## Calculated change in volume per atom, maximum atomic spin moment and distance to the site's neighbours for molybdenum-doped crystals

Each of the 9 molybdenum-doped crystals in the table was calculated with HSE06 in the unnamed code, and the columns give the change in volume per atom, maximum atomic spin moment and distance to the site's neighbours that came out.

\begin{tabular}{lrrrrr}
\hline
crystal & crystal structure & defect & change in volume (\%) & max. spin moment of an atom (μB) & mean distance to neighbours (Å) \\
\hline
Cu2ZnSnSe4 & I-4 & Mo-doped, cell of 32 atoms & -1.104 & 1.5 & 2.443 \\
Ge & diamond & Mo-doped, cell of 54 atoms & 0.422 & 1.5 & 2.504 \\
ZnSnP2 & I-42d & Mo-doped, cell of 40 atoms & -0.867 & 1.4 & 2.376 \\
SrTiO3 & I4/mcm & Mo-doped, cell of 40 atoms & 0.974 & 1.1 & 1.995 \\
VO2 & P4\_2/mnm & Mo-doped, cell of 24 atoms & 3.248 & 1.5 & 1.898 \\
GeTe & R3m & Mo-doped, cell of 32 atoms & -1.451 & 3.1 & 2.915 \\
MgTe & wurtzite & Mo-doped, cell of 48 atoms & -0.027 & 3.1 & 2.812 \\
TiO2 & rutile & Mo-doped, cell of 48 atoms & 0.664 & 1.2 & 2.004 \\
TiPt3 & Cu3Au type & Mo-doped, cell of 32 atoms & 0.373 & 1.9 & 2.786 \\
\hline
\end{tabular}

A larger maximum atomic spin moment is usually found in the crystals with a larger distance to the site's neighbours, although not in every case. The tendency does not hold for Mo-doped ZnSnP2 and Mo-doped VO2. The distance to the site's neighbours of Mo-doped ZnSnP2 is larger, 2.376 Å compared with 1.898 Å, but its maximum atomic spin moment, 1.4 μB, is smaller than that of Mo-doped VO2, 1.5 μB. With nearly equal distance to the site's neighbours (2.812 Å and 2.786 Å), Mo-doped MgTe and Mo-doped TiPt3 still end up with quite different values of the maximum atomic spin moment, 3.1 μB and 1.9 μB. Sorted from the largest distance to the site's neighbours to the smallest distance to the site's neighbours, the list starts with Mo-doped GeTe at 2.915 Å and ends with Mo-doped VO2 at 1.898 Å. For the 3 crystals that contain oxygen, the distance to the site's neighbours averages 1.966 Å, compared with 2.639 Å for all the others.